A table of elastic constant C44 and shear modulus for crystals of space group P3m1 that contain nitrogen

For 16 crystals of space group P3m1 that contain nitrogen I computed the elastic constant C44 and shear modulus with PET-OMat-S in UPET 0.3.1. The table gives the results.

```
crystal       C44 (GPa)  shear modulus (GPa)
Hf2NbCN2            174                  145
YAl2GaN4              9                   36
HfNbCrN3            116                  110
TiVCN               115                  165
Y3Sc2AlN6           111                  107
Y3Sc2GaN6            78                   81
Al3In3PN5            52                   54
AlGaBN3             104                   86
Ta3MoN2              40                   65
Al2In4Sb3N3          12                   12
In4B4As3PN4          48                   68
AlGa4B3As4N4         56                   75
Y3Sc2InN6            94                  105
Sc2AlInN4            58                   54
HfMoCN              138                  178
ZrHf2CN2            164                  151
```

In general, where the elastic constant C44 is higher, the shear modulus tends to be higher too. This does not hold for Sc2AlInN4 and In4B4As3PN4. With 58 GPa against 48 GPa, Sc2AlInN4 has the higher elastic constant C44, yet its shear modulus is lower: 54 GPa against 68 GPa.

The 4 crystals that contain hafnium have a mean elastic constant C44 of 148 GPa, the others one of 65 GPa. At the top of the range in elastic constant C44 is Hf2NbCN2 with 174 GPa, at the bottom YAl2GaN4 with 9 GPa. Calculations of this kind leave open whether all of these crystals can be made. Some have only been proposed on paper.